Computed values of substitution energy and change in volume per atom: point defects in crystals that contain mercury

This table contains calculated substitution energy and change in volume per atom for 13 point defects in crystals that contain mercury. Method: PET-OMat-S. Program: UPET 0.3.1.

```
crystal	crystal structure	defect	substitution energy (eV)	change in volume (%)
Mg2Hg	Pnma	Pb-doped, cell of 24 atoms	0.539	2.2
HgCdTe2	P-4m2	Li-doped, cell of 32 atoms	-0.473	-1.2
MgCd2Hg2Te5	I-4m2	Sb-doped, cell of 30 atoms	0.787	0.0
Zn3HgS4	P-4m2	Cu-doped, +1.2% biaxial strain in the (001) plane, cell of 32 atoms	-0.068	-2.0
Al2Hg3S6	R3	Mg-doped, cell of 33 atoms	0.316	0.7
Zn2Cd2HgS5	R3m	Cl-doped, cell of 30 atoms	-0.049	2.3
Zn5HgSe3S3	P3m1	Sb-doped, cell of 36 atoms	1.865	2.0
Cd2HgF6	P-3m1	In-doped, cell of 36 atoms	-0.940	0.4
Zn2HgTe2Se	Cm	Ag-doped, +4.5% biaxial strain in the (10-10) plane, cell of 24 atoms	0.353	-0.7
Ag2HgGeTe3S	Cm	Se-doped, cell of 32 atoms	-0.005	0.3
Hg3Te2Se	I-4m2	S-doped, cell of 30 atoms	0.223	-0.8
ZrHg3	Cu3Au type	Cu-doped, cell of 32 atoms	1.433	-0.5
Hg3Te2S	P3m1	V-doped, cell of 24 atoms	0.435	-1.6
```

Of all entries, Cl-doped Zn2Cd2HgS5 has the largest change in volume per atom, 2.3 %, and Cu-doped Zn3HgS4 the smallest change in volume per atom, -2.0 %. A relation between substitution energy and change in volume per atom cannot be made out from these values. Mean change in volume per atom: -0.7 % for the 6 crystals that contain tellurium, 0.7 % for the rest. Neutral defects only. The reference for exchanged atoms is the pure elements.